Table of elastic constant C44, formation energy and elastic constant C11 for crystals of space group I4/mmm

Table lists 10 crystals of space group I4/mmm with elastic constant C44, formation energy and elastic constant C11, calculated with PET-MAD-S 1.6 in UPET 0.3.1.

```json
[
  {"crystal": "Li4AgI5", "C44 (GPa)": 15.93, "formation energy (eV/atom)": -1.2841, "C11 (GPa)": 45.8},
  {"crystal": "Cu2PdH2", "C44 (GPa)": 47.14, "formation energy (eV/atom)": 0.0600, "C11 (GPa)": 178.8},
  {"crystal": "Nb2VCN2", "C44 (GPa)": 74.41, "formation energy (eV/atom)": -1.0105, "C11 (GPa)": 423.2},
  {"crystal": "TiTa2N3", "C44 (GPa)": 72.45, "formation energy (eV/atom)": -1.3626, "C11 (GPa)": 413.5},
  {"crystal": "Ta2V3CN4", "C44 (GPa)": 100.65, "formation energy (eV/atom)": -1.0247, "C11 (GPa)": 454.9},
  {"crystal": "Ag3Pt", "C44 (GPa)": 51.64, "formation energy (eV/atom)": -0.0003, "C11 (GPa)": 143.2},
  {"crystal": "WGe2", "C44 (GPa)": 137.81, "formation energy (eV/atom)": 0.1254, "C11 (GPa)": 319.9},
  {"crystal": "Ta3Nb2", "C44 (GPa)": 26.93, "formation energy (eV/atom)": -0.0013, "C11 (GPa)": 151.6},
  {"crystal": "Ba2ZnH6", "C44 (GPa)": 37.53, "formation energy (eV/atom)": -0.4613, "C11 (GPa)": 79.2},
  {"crystal": "ZnHg2N2", "C44 (GPa)": 18.10, "formation energy (eV/atom)": 0.8358, "C11 (GPa)": 160.8}
]
```

The table gives no clear link between elastic constant C11 and formation energy. The highest formation energy belongs to ZnHg2N2 (0.8358 eV/atom) and the lowest to TiTa2N3 (-1.3626 eV/atom).